Below are 10 crystals of space group I4_1/a with their Grüneisen parameter, maximum zone-centre phonon frequency without LO shift, heat capacity at 300 K and elastic constant C12. Each value was computed in UPET 0.3.1 at the PET-OMAD-S level.

```
crystal,Grüneisen parameter at 300 K,"max. phonon at Γ, no LO shift (cm⁻¹)",isobaric heat capacity at 300 K (J/(K·mol of atoms)),C12 (GPa)
SrWO4,1.1,905.49,20,64.11
ZrGeO4,1.1,760.35,18,171.21
BaWO4,1.1,909.90,20,56.58
HfGeO4,1.1,766.29,18,176.34
BaMoO4,1.3,876.85,20,53.73
SnSiO4,1.3,881.26,17,182.63
WPbO4,1.4,887.36,20,68.52
BiAsO4,1.5,759.09,20,128.58
KTcO4,1.5,922.74,20,15.91
BiVO4,1.8,795.72,20,116.18
```

Top of the range in elastic constant C12: SnSiO4, 182.63 GPa. Bottom: KTcO4, 15.91 GPa. A higher heat capacity at 300 K usually goes with a lower elastic constant C12 in this table. Split the table by whether the crystals contain tungsten. The 3 that do have a mean elastic constant C12 of 63.07 GPa. The others have 120.65 GPa.